Computed Poisson's ratio, bulk modulus and density of crystals of space group Pmm2

This table gives the Poisson's ratio, bulk modulus and density of 8 crystals of space group Pmm2. The values come from PET-MAD-S 1.6 calculations run in UPET 0.3.1.

<table>
<tr><th>crystal</th><th>Poisson's ratio</th><th>bulk modulus (GPa)</th><th>density (g/cm³)</th></tr>
<tr><td>Mg3CdTe2SeS</td><td>0.334</td><td>43.40</td><td>3.9</td></tr>
<tr><td>CdGeCS</td><td>0.316</td><td>92.08</td><td>5.3</td></tr>
<tr><td>MgZnTeSe</td><td>0.311</td><td>46.23</td><td>4.5</td></tr>
<tr><td>Al3InSb2AsP</td><td>0.276</td><td>57.65</td><td>4.2</td></tr>
<tr><td>SiGeSn2</td><td>0.273</td><td>53.52</td><td>5.0</td></tr>
<tr><td>ZrHf3CN3</td><td>0.223</td><td>218.38</td><td>11.8</td></tr>
<tr><td>TiMoN2</td><td>0.196</td><td>250.66</td><td>7.3</td></tr>
<tr><td>TaVN2</td><td>0.177</td><td>293.68</td><td>11.0</td></tr>
</table>

TaVN2 has the highest bulk modulus, with 293.68 GPa. Mg3CdTe2SeS has the lowest, with 43.40 GPa. The bulk modulus mostly rises with the density. Crystals with a higher density usually show a higher bulk modulus. MgZnTeSe and Al3InSb2AsP go against this tendency. MgZnTeSe has the higher density of the two (4.5 g/cm³ against 4.2 g/cm³). Yet its bulk modulus is lower (46.23 GPa against 57.65 GPa). The 3 crystals that contain nitrogen have a mean bulk modulus of 254.24 GPa. The other crystals have a mean of 58.58 GPa.

These calculations do not tell whether each crystal can be made. A few of them have only been described on paper.